## The mean nearest-neighbour distance and formation energy of crystals that contain phosphorus

Calculated mean nearest-neighbour distance and formation energy are given for 9 crystals that contain phosphorus. The calculations were done with PBE+D3(BJ) in GPAW. The mean atomic mass is not a result of the calculations. It follows from the formula.

| crystal | structure | mean atomic mass (u) | mean nearest-neighbour distance (Å) | formation energy (eV/atom) |
|---|---|---|---|---|
| B2PN | Pmm2 | 16.65 | 1.557 | -0.227 |
| AlB5P6 | Amm2 | 22.24 | 1.884 | 0.154 |
| AsPN2F4 | Cm | 26.24 | 1.635 | -1.279 |
| P2TeO8 | C2/m | 28.87 | 1.579 | -1.466 |
| AsP | C2 | 52.95 | 2.313 | 0.046 |
| Ga3AsP2 | P3m1 | 57.67 | 2.390 | -0.354 |
| VWP2Cl2 | P-6m2 | 61.27 | 2.479 | -0.062 |
| In3SbAsP | Cm | 95.35 | 2.614 | -0.131 |
| Hg2PI | R3m | 139.76 | 2.618 | -0.121 |

On the whole, the mean atomic mass is higher in crystals whose mean nearest-neighbour distance is larger. The trend is not without exceptions. One exception is AlB5P6 compared with P2TeO8: AlB5P6 has the larger mean nearest-neighbour distance of the two (1.884 Å against 1.579 Å), yet its mean atomic mass is lower (22.24 u against 28.87 u). The mean nearest-neighbour distance ranges from 1.557 Å for B2PN to 2.618 Å for Hg2PI.